**Band gap and surface energy in a set of films with (100) faces that contain oxygen**

Listed below are 15 films with (100) faces that contain oxygen together with their band gap and surface energy, each obtained from an r2SCAN calculation in VASP 6.6.1.

```
crystal        crystal structure    film  band gap (eV)  surface energy (J/m²)
CsRbO2(100)                 Imm2   4.2 Å           1.47                  0.348
KAg2AsO4(100)              I-42m   8.8 Å           1.08                  0.393
Li2GeO3(100)              Cmc2_1   4.8 Å           4.42                  0.686
Ba2CuO3(100)                Immm   3.8 Å           0.00                  0.744
Ca4Bi2O(100)              I4/mmm   4.7 Å           0.87                  0.746
ZnO(100)                P4_2/mnm  11.0 Å           1.40                  0.779
LaZnSbO(100)              P4/nmm   6.3 Å           0.35                  0.786
Ba2Cu3O5(100)               Cmmm   4.0 Å           0.00                  0.816
In2O3(100)                  C2/m  17.4 Å           1.28                  0.961
GeSnO4(100)                I-4m2   5.8 Å           1.76                  0.990
Ba2IrO4(100)              I4/mmm  10.0 Å           0.00                  1.055
ThSeO(100)                P4/nmm  10.0 Å           1.84                  1.143
Ag2PdO2(100)                Immm   9.2 Å           0.00                  1.416
SnO2(100)                 rutile  12.1 Å           2.08                  1.478
MgSb2O6(100)            P4_2/mnm   9.4 Å           2.30                  1.514
```

The band gap and the surface energy do not appear to be related in any consistent way here.